### Table: change in volume per atom and distance to the site's neighbours for point defects in crystals that contain nitrogen

The following table gives the change in volume per atom and distance to the site's neighbours of 14 point defects in crystals that contain nitrogen. Every value in it was calculated with SevenNet-0 in SevenNet 0.13.0.

```
crystal     crystal structure                      defect  change in volume (%)  mean distance to neighbours (Å)
Si2N2O                 Cmc2_1                      25% Ru                 7.740                            1.939
Al4Ga4P3N5                 Pm                       20% C                 0.455                            2.010
YScIn2N4                   Pm                     12.5% C                 0.519                            2.358
TaMoN2                   P3m1                       25% C                 2.466                            2.206
Si3N4                   Fd-3m                     3.12% C                 0.661                            1.861
AlBN2                  Pmc2_1                    12.5% Hg                 3.066                            2.141
Ti4CN3                   R-3m  Cl-doped, cell of 32 atoms                 2.053                            2.322
TaWMoN3                    R3  Mn-doped, cell of 24 atoms                -1.335                            2.205
InN                  wurtzite   O-doped, cell of 36 atoms                -0.038                            2.250
In8AsN7                    Cm                    12.5% Zn                 2.929                            2.354
TaNbN2                   Imm2                     12.5% B                 3.013                            2.277
Zr3CN2                  P-6m2   P-doped, cell of 36 atoms                 1.937                            2.488
SiGeN2O                    Cm  Sb-doped, cell of 30 atoms                 4.509                            2.016
Ge2SiN4                    Pm  Al-doped, cell of 42 atoms                 0.243                            1.855
```

Here distance to the site's neighbours and change in volume per atom do not follow each other in any obvious way.